Calculated Poisson's ratio, mean nearest-neighbour distance and Debye temperature of crystals of three elements

The table below lists the Poisson's ratio, mean nearest-neighbour distance and Debye temperature of 8 crystals of three elements, all calculated with PBEsol in VASP 6.6.1.

\begin{tabular}{lrrr}
\hline
crystal & Poisson's ratio & mean nearest-neighbour distance (Å) & elastic Debye temperature (K) \\
\hline
CdHg4Te5 (I-4m2) & 0.35 & 2.8194 & 141 \\
MoSiGe (P3\_212) & 0.22 & 2.5956 & 573 \\
GaAuTe2 (I-42d) & 0.33 & 2.6644 & 181 \\
CaPbF4 (R-3m) & 0.34 & 2.3867 & 297 \\
B4P3N (Cm) & 0.17 & 1.7802 & 1094 \\
SrHfSe3 (cubic perovskite) & 0.30 & 2.7857 & 251 \\
Ti3Ru2Os (P-3m1) & 0.29 & 2.6393 & 471 \\
Zn2SeS (R3m) & 0.31 & 2.3502 & 309 \\
\hline
\end{tabular}

The Debye temperature and the Poisson's ratio broadly move in opposite directions: the crystals with a higher Debye temperature are, for the most part, those with a lower Poisson's ratio. Compare CaPbF4 with GaAuTe2. The Debye temperature of CaPbF4 is higher (297 K against 181 K), while its Poisson's ratio is higher (0.34 against 0.33).